## Computed values of mean nearest-neighbour distance and density for crystals of space group R-3m

This table records the mean nearest-neighbour distance and density calculated for 8 crystals of space group R-3m. The unnamed code was used with r2SCAN throughout. The mean atomic mass was obtained from the formula of each crystal, not from the calculations.

```
crystal	mean nearest-neighbour distance (Å)	density (g/cm³)	mean atomic mass (u)
Pd5Pt3	2.766	15.44	139.67
KBiTe2	3.262	5.61	125.82
Ba4ZnCdSn2	3.618	5.36	120.57
LiCoO2	1.956	5.12	24.47
NaYSe2	2.911	4.38	67.46
Sc2AsS	2.672	4.27	49.22
CsLaS2	3.084	4.24	83.98
SiB4	1.840	2.55	14.27
```

The calculated mean nearest-neighbour distance was largest for Ba4ZnCdSn2 (3.618 Å) and smallest for SiB4 (1.840 Å). The mean atomic mass tended to follow the mean nearest-neighbour distance. Crystals whose mean nearest-neighbour distance was larger generally showed a higher mean atomic mass. One counterexample was Ba4ZnCdSn2, whose mean nearest-neighbour distance of 3.618 Å was larger than that of Pd5Pt3, at 2.766 Å. Its mean atomic mass, 120.57 u, was nevertheless lower than the 139.67 u found for Pd5Pt3.